## Table of minimum direct gaps for crystals that contain hydrogen

Calculations with HSEsol in VASP provide the minimum direct gaps of 6 crystals that contain hydrogen, which are given in the table below. Structural relaxation was carried out beforehand, with PBE+D3(BJ). The mean atomic mass follows from the formula and is therefore not a calculated result.

```json
[
  {"crystal": "H6CNF (R3m)", "mean atomic mass (u)": 6, "minimum direct gap (eV)": 8.4},
  {"crystal": "MgAl2H8 (P-3m1)", "mean atomic mass (u)": 8, "minimum direct gap (eV)": 6.1},
  {"crystal": "LiH2N (P4_2/ncm)", "mean atomic mass (u)": 6, "minimum direct gap (eV)": 4.9},
  {"crystal": "NaH2N (P4_2/ncm)", "mean atomic mass (u)": 10, "minimum direct gap (eV)": 3.9},
  {"crystal": "KH2N (P4_2/ncm)", "mean atomic mass (u)": 14, "minimum direct gap (eV)": 3.9},
  {"crystal": "AgH2N (P4_2/ncm)", "mean atomic mass (u)": 31, "minimum direct gap (eV)": 0.7}
]
```

As the minimum direct gap increases, the mean atomic mass mostly decreases. Not every pair follows this pattern. For MgAl2H8 the minimum direct gap is 6.1 eV and for LiH2N it is 4.9 eV, so MgAl2H8 has the larger minimum direct gap, yet the mean atomic mass of MgAl2H8, 8 u, is higher than the 6 u of LiH2N. H6CNF shows the largest minimum direct gap in the table (8.4 eV), while the smallest belongs to AgH2N (0.7 eV).